# Data for crystals that contain phosphorus: formation energy, effective electron mass and minimum direct gap

The table below lists the formation energy, effective electron mass and minimum direct gap of 9 crystals that contain phosphorus, as calculated with PBEsol in Quantum ESPRESSO 7.5.

| crystal | structure | formation energy (eV/atom) | electron mass (mₑ) | minimum direct gap (eV) |
|---|---|---|---|---|
| BPC2 | P222_1 | 0.1785 | 0.4 | 0.6 |
| InB3P4 | I-42m | -0.0950 | 0.3 | 0.5 |
| Al3B2As3P2 | Imm2 | -0.1407 | 0.3 | 0.3 |
| InP | wurtzite | -0.2054 | 0.1 | 0.6 |
| AlGa5In2P8 | P3m1 | -0.3456 | 0.2 | 0.7 |
| Mg6As3P | R-3m | -0.4470 | 0.1 | 0.7 |
| ZnInPS | R3m | -0.4523 | 0.1 | 0.7 |
| Al4As3P | Amm2 | -0.4664 | 0.3 | 1.3 |
| Sr3PCl3 | Pm-3m | -2.0906 | 0.4 | 1.5 |

- A larger minimum direct gap tends to go with a lower formation energy in this table.
- BPC2 and Al3B2As3P2 run against this tendency. Although BPC2 has the larger minimum direct gap (0.6 eV, compared with 0.3 eV for Al3B2As3P2), its formation energy of 0.1785 eV/atom is higher than the -0.1407 eV/atom of Al3B2As3P2.
- In this set, the formation energy is highest for BPC2 and lowest for Sr3PCl3, with values of 0.1785 eV/atom and -2.0906 eV/atom.

Whether each of these crystals can actually be made is not established by such calculations. Some are known only on paper.